GPAW 26.7.0 calculations with PBEsol gave the mean nearest-neighbour distance, Poisson's ratio and longitudinal speed of sound of the 8 crystals of three elements in the table.

| crystal | mean nearest-neighbour distance (Å) | Poisson's ratio | longitudinal speed of sound (km/s) |
|---|---|---|---|
| CsLiS (P6_3/mmc) | 2.8261 | 0.23 | 3.740 |
| Al8BiAs7 (Pmm2) | 2.4758 | 0.27 | 5.319 |
| Cs2TeI6 (Fm-3m) | 3.1930 | 0.28 | 2.004 |
| ScTaO4 (Cmmm) | 1.9973 | 0.30 | 6.985 |
| CsGaCl3 (cubic perovskite) | 2.7589 | 0.30 | 3.885 |
| ZrSnSe4 (I-4) | 2.5373 | 0.30 | 2.169 |
| CdSnO3 (R3c) | 2.0809 | 0.31 | 5.930 |
| Cu2PtW (P4/mmm) | 2.6563 | 0.43 | 4.186 |

No crystal in the table exceeds Cs2TeI6 in mean nearest-neighbour distance (3.1930 Å), and none falls below ScTaO4 (1.9973 Å). On the whole, the mean nearest-neighbour distance is smaller for crystals whose longitudinal speed of sound is higher. An exception: CsGaCl3 has a higher longitudinal speed of sound than ZrSnSe4 (3.885 km/s against 2.169 km/s), yet its mean nearest-neighbour distance is larger (2.7589 Å against 2.5373 Å).